The table lists density of states near the Fermi level, density, maximum zone-centre phonon frequency without LO shift and volume per atom for 19 crystals of the Cu3Au type that contain platinum. All values were calculated with PBEsol in VASP.

```
crystal,DOS within 0.2 eV of the Fermi level (states/eV per atom),density (g/cm³),"max. phonon at Γ, no LO shift (cm⁻¹)",volume per atom (Å³)
ThPt3,0.553,18.575,148.6,18.27
Pt3Pb,0.282,19.544,157.5,16.83
HgPt3,0.991,20.275,176.1,16.09
Pt3Sn,0.296,18.187,176.5,16.07
ZrPt3,0.163,17.595,177.8,15.96
InPt3,0.743,18.259,187.2,15.92
AuPt3,1.050,20.992,186.5,15.47
ScPt3,0.674,16.940,235.4,15.44
TaPt3,1.259,20.630,161.9,15.42
NbPt3,1.341,18.282,171.1,15.40
PtMo3,0.832,13.261,235.3,15.12
PdPt3,1.759,19.319,210.9,14.86
TiPt3,0.424,17.747,178.0,14.81
GaPt3,0.628,18.486,197.9,14.71
AlPt3,0.656,17.505,223.3,14.52
VPt3,1.067,18.250,187.0,14.47
CrPt3,1.189,18.402,207.9,14.38
NiPt3,1.589,19.137,213.7,13.97
Co3Pt,1.215,13.186,222.3,11.71
```

ScPt3 has the highest maximum zone-centre phonon frequency without LO shift in the table: 235.4 cm⁻¹. ThPt3 has the lowest: 148.6 cm⁻¹. The trend is negative. A larger volume per atom usually comes with a lower maximum zone-centre phonon frequency without LO shift. The trend fails for ScPt3 and VPt3. By volume per atom, ScPt3 is ahead: 15.44 Å³ against 14.47 Å³. By maximum zone-centre phonon frequency without LO shift, the result is higher for ScPt3: 235.4 cm⁻¹ against 187.0 cm⁻¹. Compare ScPt3 and NbPt3. Their volumes per atom are 15.44 Å³ and 15.40 Å³, nearly equal. Their maximum zone-centre phonon frequencies without LO shift are 235.4 cm⁻¹ and 171.1 cm⁻¹, clearly apart. One element steps down its group in the series VPt3 187.0 cm⁻¹, NbPt3 171.1 cm⁻¹, TaPt3 161.9 cm⁻¹. Each step lowers the maximum zone-centre phonon frequency without LO shift.